Density of states near the Fermi level and mean nearest-neighbour distance across crystals of space group Cm

The following table covers 13 crystals of space group Cm and gives their density of states near the Fermi level and mean nearest-neighbour distance as calculated with PBEsol in VASP.

```
crystal    DOS within 0.2 eV of the Fermi level (states/eV per atom)  mean nearest-neighbour distance (Å)
SiSn2C3                                                         0.24                               1.8820
Si5SnC4                                                         0.20                               1.8865
Al2Ga2PN3                                                       0.03                               1.9810
CrMoN2                                                          0.53                               1.9986
MnCr2CoB2                                                       0.65                               2.1127
Nb3WC2                                                          0.39                               2.1460
Al3GaSb3N                                                       0.16                               2.2885
Si5GePb2                                                        0.10                               2.4602
Al4Ru3                                                          0.56                               2.5049
Sn7C                                                            0.26                               2.5297
Al3NiAg3                                                        0.24                               2.5516
TaWMo3                                                          0.47                               2.7108
InAu                                                            0.37                               2.8110
```

Across the table, the density of states near the Fermi level and the mean nearest-neighbour distance vary without a clear connection. The mean nearest-neighbour distance ranges from 1.8820 Å for SiSn2C3 up to 2.8110 Å for InAu.